## Copper interstitials: defect formation energy and maximum shift of a host atom from calculation

The table below lists the defect formation energy and maximum shift of a host atom of 10 copper interstitials, all calculated with r2SCAN in the unnamed code.

```
crystal	crystal structure	defect	defect formation energy (eV)	max. shift of a host atom (Å)
TaInO4	P2/c	Cu interstitial, cell of 25 atoms	4.269	0.2
Na2O	antifluorite	Cu interstitial, cell of 49 atoms	3.631	1.2
FeS2	Pnnm	Cu interstitial, cell of 25 atoms	3.350	0.2
CaMo2PbO8	I-4	Cu interstitial, cell of 25 atoms	3.143	0.2
Zr3N4	Fd-3m	Cu interstitial, cell of 29 atoms	2.729	1.3
NaLaSeO	R3m	Cu interstitial, cell of 29 atoms	2.422	0.4
WP2	C2/m	Cu interstitial, cell of 37 atoms	2.277	0.3
BaCuAs	P6_3/mmc	Cu interstitial, cell of 25 atoms	2.258	0.5
Cd3Te2Se	C2	Cu interstitial, cell of 25 atoms	1.460	1.3
WO3	P4/nmm	Cu interstitial, cell of 33 atoms	1.331	0.1
```

At the upper end of the range of defect formation energy lies the Cu interstitial in TaInO4 with 4.269 eV, and at the lower end the Cu interstitial in WO3 with 1.331 eV. For these entries, knowing the defect formation energy does not allow the maximum shift of a host atom to be judged in any clear way. Only neutral defects are considered here, and the atoms involved are exchanged with the pure elements.